The table below lists the distance to the site's neighbours and density of states near the Fermi level of 11 point defects in crystals that contain cadmium, and every value in it was calculated with PBEsol in the unnamed plane-wave code.

| crystal | crystal structure | defect | mean distance to neighbours (Å) | DOS within 0.4 eV of the Fermi level (states/eV per atom) |
|---|---|---|---|---|
| Cd3SeS2 | P-3m1 | 25% Bi | 3.129 | 0.1 |
| EuCd2As2 | P-3m1 | Y-doped, cell of 30 atoms | 2.991 | 0.6 |
| CaCdBiF | P4/nmm | Se-doped, cell of 32 atoms | 2.983 | 0.1 |
| CdAg5Sn2 | Pmm2 | Zn-doped, cell of 32 atoms | 2.956 | 0.3 |
| Mg4CdTe4Se | R-3m | As-doped, cell of 30 atoms | 2.756 | 0.2 |
| LiZn3CdPt3 | P-4m2 | Au-doped, cell of 32 atoms | 2.756 | 0.3 |
| Th8Cd3Cu | P422 | Al-doped, cell of 24 atoms | 2.738 | 1.2 |
| CdCu2SnTe2Se2 | Fmm2 | Ag-doped, cell of 32 atoms | 2.652 | 0.2 |
| CdO | rock salt | As-doped, cell of 32 atoms | 2.556 | 0.2 |
| RbCd4As3 | R-3m | 8.33% C | 2.222 | 0.1 |
| CdNi2O4 | I4_1/a | Li-doped, cell of 28 atoms | 2.029 | 0.4 |

If we sort the table by distance to the site's neighbours, Cd3SeS2 with 25% Bi comes out on top with 3.129 Å, and Li-doped CdNi2O4 sits at the bottom with 2.029 Å. Knowing the density of states near the Fermi level of a crystal in this table does not tell us much about its distance to the site's neighbours, since the two show no clear relation here.